# Calculated ionisation energy and minimum direct gap for films that contain sulfur

I ran TPSS calculations in VASP for 10 films that contain sulfur and collected their ionisation energy and minimum direct gap in the table below. The geometries come from an earlier relaxation with r2SCAN.

```
crystal	crystal structure	film	ionisation energy (eV)	minimum direct gap (eV)
CsCSN(100)	Pnma	8.2 Å	5.5	4.4
BeS(10-10)	wurtzite	11.8 Å	6.4	4.3
Zn3SeS2(11-20)	P3m1	3.9 Å	6.0	3.0
K2S(111)	antifluorite	8.5 Å	3.2	2.4
Mg2SeS(100)	Pmmn	3.8 Å	5.4	2.3
CdPb2S3(100)	Immm	4.0 Å	4.8	2.2
ThSO(100)	P4/nmm	9.8 Å	4.9	2.0
CdPbTeS(11-20)	R3m	8.4 Å	4.9	1.8
Pb2SeS(100)	P4/nmm	8.6 Å	4.5	1.3
Pb5Se2S3(010)	Immm	9.2 Å	4.5	1.0
```

In general, a higher ionisation energy goes with a larger minimum direct gap in this set, with some exceptions. One exception is CdPbTeS(11-20): its ionisation energy is higher than that of K2S(111) (4.9 eV against 3.2 eV), yet its minimum direct gap is smaller (1.8 eV against 2.4 eV).